The following table collects the minimum direct gap and ionisation energy for 9 sheets that contain selenium. Every entry comes from a calculation with r2SCAN+D3(BJ) in GPAW. Keep in mind that the geometries come from an earlier relaxation with PBE+D3(BJ).

| crystal | form | minimum direct gap (eV) | ionisation energy (eV) |
|---|---|---|---|
| Al2SeS | 3 layers | 2.82 | 5.9 |
| InSe | single layer | 2.10 | 6.3 |
| GaSe | turned 180°, Se over a hollow | 1.98 | 5.7 |
| BiSbTeSe2 | single layer | 1.38 | 5.8 |
| SnSe2 | 2 layers | 1.18 | 6.2 |
| Sb2Se3 | single layer | 1.03 | 5.6 |
| GeSnSe2S2 | 2 layers | 0.64 | 6.0 |
| GeSn2Se6 | single layer | 0.60 | 6.1 |
| GeSnSe4 | 4 layers | 0.48 | 6.0 |

In this set of crystals, knowing the minimum direct gap tells us little about the ionisation energy.